# Calculated formation energy and band gap for crystals of space group Cmc2_1 that contain oxygen

This memo covers 13 crystals of space group Cmc2_1 that contain oxygen. For each one the table gives formation energy and band gap, as calculated with r2SCAN in GPAW.

| crystal | formation energy (eV/atom) | band gap (eV) |
|---|---|---|
| MgCd3O4 | −1.5765 | 0.851 |
| Na2VO3 | −2.2871 | 0.937 |
| MgZnCd2O4 | −1.6918 | 0.997 |
| MgZn3O4 | −1.9401 | 1.844 |
| Zn3SO2 | −1.3793 | 1.845 |
| Ti2N2O | −2.0119 | 2.441 |
| TaInO4 | −2.4781 | 2.958 |
| Na2GeO3 | −1.9288 | 3.775 |
| ScTaO4 | −3.3348 | 4.109 |
| Al4CO4 | −2.4961 | 4.381 |
| TiSiO4 | −3.0328 | 4.571 |
| La3AlO6 | −3.6155 | 4.726 |
| B2O3 | −2.5232 | 9.339 |

In most cases a larger band gap goes along with a lower formation energy. Zn3SO2 and Na2VO3 are a case where it does not hold. Zn3SO2 has 1.845 eV for band gap and Na2VO3 has 0.937 eV, yet the formation energy of Zn3SO2 is higher, at −1.3793 eV/atom against −2.2871 eV/atom. If we split the table, the 3 crystals that contain zinc come to −1.6704 eV/atom on average for formation energy, and the remaining ones to −2.5285 eV/atom.